This entry records formation energy, density and volume per atom of 8 crystals that contain sodium. The values were calculated with PET-OMAD-S, using UPET 0.3.1. The mean atomic mass was derived from the formula alone.

| crystal | formation energy (eV/atom) | mean atomic mass (u) | density (g/cm³) | volume per atom (Å³) |
|---|---|---|---|---|
| NaAuPb (Fmmm) | -0.22 | 142 | 9.778 | 24.18 |
| NaYBi (I4/mmm) | -0.49 | 107 | 5.637 | 31.51 |
| NaZn3 (Cu3Au type) | 0.16 | 55 | 5.430 | 16.75 |
| Na2Cd3S4 (P-43m) | -0.71 | 57 | 3.829 | 24.64 |
| Na5Li3Te4 (P-43m) | -0.91 | 54 | 3.132 | 28.54 |
| Na3Sn (I4/mmm) | -0.14 | 47 | 2.844 | 27.40 |
| Na4AsI (I4/mmm) | -0.53 | 49 | 2.617 | 31.07 |
| K7NaSe4 (P-43m) | -1.07 | 51 | 2.393 | 35.42 |

The volume per atom ranged from 16.75 Å³ for NaZn3 to 35.42 Å³ for K7NaSe4. In most pairs of crystals, the one with the higher formation energy had the smaller volume per atom. The comparison of NaYBi with Na2Cd3S4 ran the other way. With -0.49 eV/atom against -0.71 eV/atom, NaYBi had the higher formation energy, yet its volume per atom of 31.51 Å³ was larger than the 24.64 Å³ of Na2Cd3S4.